### Survey of band gap, formation energy and mean nearest-neighbour distance across crystals that contain scandium

Listed below are the band gap, formation energy and mean nearest-neighbour distance of 10 crystals that contain scandium, as obtained from calculations at the PBE level with the unnamed plane-wave code. The column for mean atomic mass is derived from the chemical formulae rather than from the calculations.

| crystal | mean atomic mass (u) | band gap (eV) | formation energy (eV/atom) | mean nearest-neighbour distance (Å) |
|---|---|---|---|---|
| Sc2Al4GaInO12 (P-1) | 28.7 | 2.158 | -2.59 | 1.84 |
| ScZn2Al3O8 (Cm) | 27.5 | 2.816 | -2.58 | 1.91 |
| ScMnO3 (R-3c) | 29.6 | 0.000 | -2.44 | 2.00 |
| ScInSiGeO7 (P1) | 33.9 | 3.157 | -2.36 | 1.77 |
| Sc3GaB2N6 (Cm) | 25.9 | 2.367 | -0.96 | 1.78 |
| ScBN2 (Cm) | 20.9 | 0.000 | -0.69 | 1.71 |
| ScHf3Al12 (P4mm) | 56.5 | 0.000 | -0.41 | 2.84 |
| Sc4AlCu3 (Im-3m) | 49.7 | 0.000 | -0.31 | 2.86 |
| Lu3Sc5Te (P-62m) | 97.5 | 0.000 | -0.27 | 3.12 |
| ScTaNb2Re2 (Imm2) | 130.7 | 0.000 | -0.14 | 2.80 |

Among the crystals in the table, ScTaNb2Re2 has the highest formation energy, at -0.14 eV/atom, and Sc2Al4GaInO12 has the lowest formation energy, at -2.59 eV/atom. The data suggest a general tendency: where the mean atomic mass is higher, the formation energy is usually higher too. One departure from the trend concerns Sc2Al4GaInO12 and ScBN2. With 28.7 u against 20.9 u, Sc2Al4GaInO12 has the higher mean atomic mass, but its formation energy (-2.59 eV/atom) is lower than that of ScBN2 (-0.69 eV/atom). Taking separately the 4 crystals that contain oxygen, one finds a mean formation energy of -2.49 eV/atom for them and of -0.46 eV/atom for the rest.